### Crystals that contain ruthenium compared by longitudinal speed of sound, density of states near the Fermi level, basal-plane product of resistivity and mean free path and elastic constant C12

The table lists the longitudinal speed of sound, density of states near the Fermi level, basal-plane product of resistivity and mean free path and elastic constant C12 of 12 crystals that contain ruthenium, all calculated with PBEsol in the unnamed plane-wave code.

| crystal | longitudinal speed of sound (km/s) | DOS within 0.2 eV of the Fermi level (states/eV per atom) | basal-plane product of resistivity and mean free path (×10⁻¹⁶ Ω m²) | C12 (GPa) |
|---|---|---|---|---|
| Ta2AlRu3 (P4/mmm) | 5.362 | 0.78 | 8.704 | 228 |
| TaNb2Ru3 (P4/mmm) | 5.368 | 0.99 | 7.381 | 192 |
| TaCuRhRu (P4mm) | 5.384 | 0.44 | 12.969 | 246 |
| TaAlCoRu (P4mm) | 5.609 | 0.57 | 10.067 | 189 |
| AgRhRu2 (P3m1) | 5.621 | 1.04 | 4.785 | 189 |
| NbGaRhRu (P4mm) | 5.645 | 0.68 | 9.911 | 171 |
| AlCuRu (I4mm) | 5.808 | 0.98 | 6.329 | 169 |
| Al3NiIrRu (P3m1) | 5.944 | 0.45 | 13.095 | 150 |
| TaAl2Ru3 (P4/mmm) | 6.152 | 0.36 | 14.166 | 143 |
| AlRu2Mo3 (P4/mmm) | 6.386 | 0.74 | 5.801 | 82 |
| Al2CuRu3 (P4/mmm) | 6.416 | 1.12 | 5.266 | 181 |
| TiAl2Ru3 (P4/mmm) | 6.675 | 0.65 | 7.427 | 145 |

On the whole, the crystals with the higher longitudinal speed of sound have the lower elastic constant C12. Compare Al2CuRu3 and Al3NiIrRu. The longitudinal speed of sound of Al2CuRu3 is higher, 6.416 km/s against 5.944 km/s, but its elastic constant C12 is higher: 181 GPa against 150 GPa. AlRu2Mo3 and Al2CuRu3 have nearly the same longitudinal speed of sound, 6.386 km/s and 6.416 km/s, yet their elastic constant C12 differs clearly: 82 GPa against 181 GPa. The longitudinal speed of sound ranges from 5.362 km/s for Ta2AlRu3 to 6.675 km/s for TiAl2Ru3.